## Degree of spin polarisation near the Fermi level, density and volume per atom of crystals that contain sulfur

This table covers 8 crystals that contain sulfur. Listed are degree of spin polarisation near the Fermi level, density and volume per atom, calculated at the PBE level with GPAW 26.7.0. Calculated volumes with PBE usually exceed measured ones slightly. Densities are correspondingly slightly too low.

| crystal | structure | degree of spin polarisation (%) | density (g/cm³) | volume per atom (Å³) |
|---|---|---|---|---|
| NaVS2 | R3m | 100.00 | 3.11 | 18.415 |
| CrS2 | I-42d | 97.82 | 2.62 | 24.492 |
| CeAsS | P4/nmm | 82.78 | 6.23 | 21.942 |
| Ba2ZrVS6 | P-3m1 | 58.37 | 4.20 | 24.081 |
| FeS | P4/nmm | 43.00 | 4.70 | 15.521 |
| MnHgS2 | P3m1 | 37.50 | 5.40 | 24.593 |
| CrCuWS4 | P2/m | 35.70 | 5.23 | 19.385 |
| Nb2FeCoS2 | Pm | 10.37 | 6.72 | 15.010 |

Of all entries, NaVS2 shows the highest degree of spin polarisation near the Fermi level and Nb2FeCoS2 the lowest: 100.00 % against 10.37 %. The table shows a tendency for degree of spin polarisation near the Fermi level to be lower where density is higher. CeAsS and FeS run against this tendency. CeAsS has the higher density, 6.23 g/cm³ against 4.70 g/cm³, yet its degree of spin polarisation near the Fermi level is higher: 82.78 % against 43.00 %.